This table holds longitudinal speed of sound, elastic constant C44, transverse speed of sound and formation energy for 6 crystals of space group R3m. The values come from PBE calculations in VASP.

| crystal | longitudinal speed of sound (km/s) | C44 (GPa) | transverse speed of sound (km/s) | formation energy (eV/atom) |
|---|---|---|---|---|
| MgCdSe2 | 3.902 | 13 | 1.89 | -0.93 |
| CuAgBr2 | 2.872 | 6 | 1.20 | -0.36 |
| BiSb7 | 3.003 | 22 | 1.74 | 0.01 |
| Mg2BeCd2Te5 | 3.457 | 12 | 1.73 | -0.55 |
| ZnCd4TeSe4 | 3.461 | 13 | 1.69 | -0.57 |
| Al5As2P3 | 6.862 | 39 | 3.92 | -0.57 |

Elastic constant C44 and transverse speed of sound mostly rise together here. One exception: BiSb7 has a higher elastic constant C44 than MgCdSe2 (22 GPa against 13 GPa), while its transverse speed of sound is lower (1.74 km/s against 1.89 km/s). Averaged over the 3 crystals that contain cadmium, the elastic constant C44 is 13 GPa. The remaining crystals average 22 GPa.